For 11 films that contain oxygen, the ionisation energy, electron affinity and band gap were calculated with PBEsol using the unnamed plane-wave code, and the results are gathered in the following table.

```json
[
  {"crystal": "Ca2PtO4(100)", "crystal structure": "Pbam", "film": "14.3 Å", "ionisation energy (eV)": 4.162, "electron affinity (eV)": 3.7, "band gap (eV)": 0.473},
  {"crystal": "Mg4ZnO5(010)", "crystal structure": "Immm", "film": "8.4 Å", "ionisation energy (eV)": 4.966, "electron affinity (eV)": 2.2, "band gap (eV)": 2.787},
  {"crystal": "Y2O3(100)", "crystal structure": "C2/m", "film": "4.5 Å", "ionisation energy (eV)": 5.086, "electron affinity (eV)": 1.9, "band gap (eV)": 3.159},
  {"crystal": "LaNbO4(101)", "crystal structure": "I4_1/a", "film": "14.6 Å", "ionisation energy (eV)": 5.322, "electron affinity (eV)": 1.3, "band gap (eV)": 4.041},
  {"crystal": "La2MgHfO6(11-20)", "crystal structure": "R-3", "film": "11.4 Å", "ionisation energy (eV)": 5.874, "electron affinity (eV)": 2.0, "band gap (eV)": 3.840},
  {"crystal": "Y2Si2O7(110)", "crystal structure": "C2/m", "film": "5.4 Å", "ionisation energy (eV)": 6.154, "electron affinity (eV)": 2.4, "band gap (eV)": 3.758},
  {"crystal": "CaSnO3(11-20)", "crystal structure": "R-3", "film": "11.0 Å", "ionisation energy (eV)": 6.348, "electron affinity (eV)": 4.0, "band gap (eV)": 2.330},
  {"crystal": "ScGaO3(11-20)", "crystal structure": "R3c", "film": "5.2 Å", "ionisation energy (eV)": 6.591, "electron affinity (eV)": 3.7, "band gap (eV)": 2.937},
  {"crystal": "GaInO3(100)", "crystal structure": "C2/m", "film": "12.7 Å", "ionisation energy (eV)": 6.741, "electron affinity (eV)": 4.9, "band gap (eV)": 1.807},
  {"crystal": "MgTa2O6(010)", "crystal structure": "Pmn2_1", "film": "11.0 Å", "ionisation energy (eV)": 7.259, "electron affinity (eV)": 3.6, "band gap (eV)": 3.620},
  {"crystal": "ZrHf3O8(100)", "crystal structure": "Cmmm", "film": "6.8 Å", "ionisation energy (eV)": 7.468, "electron affinity (eV)": 3.5, "band gap (eV)": 3.959}
]
```

The largest electron affinity in the table is found for GaInO3(100), namely 4.9 eV, and the smallest for LaNbO4(101), namely 1.3 eV. Looking across the table, the electron affinity is mostly smaller where the band gap is larger, even if this does not hold for every pair of crystals. An exception can be seen in ZrHf3O8(100) compared with Y2O3(100), since ZrHf3O8(100) has a larger band gap (3.959 eV as opposed to 3.159 eV) but a larger electron affinity (3.5 eV as opposed to 1.9 eV). The comparison of MgTa2O6(010) with Mg4ZnO5(010) gives a further exception. Here the larger band gap belongs to MgTa2O6(010) (3.620 eV, against 2.787 eV for Mg4ZnO5(010)), while the electron affinity of MgTa2O6(010), at 3.6 eV, is larger than the 2.2 eV found for Mg4ZnO5(010).